# Computed maximum atomic spin moment, gap between filled and empty levels and change in volume per atom for point defects in crystals that contain oxygen

The table below lists the maximum atomic spin moment, gap between filled and empty levels and change in volume per atom of 17 point defects in crystals that contain oxygen, calculated with r2SCAN in the unnamed plane-wave code.

| crystal | crystal structure | defect | max. spin moment of an atom (μB) | gap between filled and empty levels (eV) | change in volume (%) |
|---|---|---|---|---|---|
| Sc2AlInO6 | R3 | Cd-doped, cell of 40 atoms | 0.13 | 0.00 | 3.288 |
| CaTiGeO5 | C2/c | Cl-doped, cell of 32 atoms | 0.41 | 0.09 | 3.253 |
| ZnSiO3 | Imm2 | 16.7% N | 0.54 | 0.89 | 2.178 |
| Sc2Ge2O7 | C2/m | Bi-doped, cell of 33 atoms | 0.24 | 0.89 | 2.087 |
| SiGeO4 | Cmmm | Ag-doped, −1.5% biaxial strain in the (001) plane, cell of 48 atoms | 0.33 | 0.28 | 1.923 |
| SnSiO4 | Cmmm | 12.5% N | 0.67 | 1.85 | 1.843 |
| PbTiO3 | P4mm | Au-doped, cell of 40 atoms | 0.52 | 0.40 | 1.483 |
| Al2SiGeO7 | Cm | Fe-doped, cell of 44 atoms | 2.83 | 0.75 | 1.245 |
| Ba2CuO2F | R-3m | Mg-doped, cell of 42 atoms | 0.05 | 0.47 | 0.769 |
| ScNbO4 | P2/c | Sn-doped, cell of 48 atoms | 0.27 | 0.00 | 0.663 |
| Ba2LaNbO6 | C2/m | 25% Sn | 0.11 | 0.00 | 0.530 |
| GaCuW2O8 | P2 | 6.25% N | 0.46 | 0.00 | 0.131 |
| TiNiO3 | R-3 | Ga-doped, cell of 40 atoms | 1.60 | 0.00 | 0.015 |
| ZnCd3O4 | P-43m | Cu-doped, cell of 32 atoms | 0.64 | 0.00 | -0.101 |
| BaCu3O4 | Cmmm | 16.7% Li | 0.58 | 0.00 | -1.115 |
| WO3 | P4/nmm | As-doped, cell of 32 atoms | 0.12 | 0.00 | -2.233 |
| SrBi2O6 | P-31m | Ge-doped, cell of 27 atoms | 0.15 | 0.00 | -3.378 |

The maximum atomic spin moment and the gap between filled and empty levels of these crystals show no evident connection. Values of the maximum atomic spin moment extend from 2.83 μB in the case of Fe-doped Al2SiGeO7 to 0.05 μB in the case of Mg-doped Ba2CuO2F. A mean maximum atomic spin moment of 1.09 μB is found for the 4 crystals that contain silicon, against 0.41 μB for all others in the table.